The table below lists the change in volume per atom and distance to the site's neighbours of 6 point defects in crystals that contain titanium, all calculated with PBE+U in SIESTA.

```
crystal    crystal structure                                               defect  change in volume (%)  mean distance to neighbours (Å)
HfTi3O8                 P2/m                                             6.25% Cl                   5.4                            2.403
TiSiN2O                 P2_1                                             16.7% Sc                   1.6                            2.053
Sr2HfTiO6               I4/m                                              16.7% N                   2.0                            2.083
SrTiO3                    Cm  16.7% V, +0.75% biaxial strain in the (11-20) plane                  −0.3                            1.963
TiO2                   Fd-3m                           Ge-doped, cell of 24 atoms                  −1.7                            1.770
ZrTiPb2O6               Pmm2                                              8.33% N                  −0.6                            2.160
```

In general, the change in volume per atom and the distance to the site's neighbours go up together, although not in every case. TiSiN2O with 16.7% Sc and ZrTiPb2O6 with 8.33% N depart from this pattern. The change in volume per atom is larger for TiSiN2O with 16.7% Sc (1.6 %) than for ZrTiPb2O6 with 8.33% N (−0.6 %), yet the distance to the site's neighbours of TiSiN2O with 16.7% Sc, at 2.053 Å, is smaller than the 2.160 Å found for ZrTiPb2O6 with 8.33% N. HfTi3O8 with 6.25% Cl comes out with the largest change in volume per atom in the table, 5.4 %, while Ge-doped TiO2 has the smallest, −1.7 %.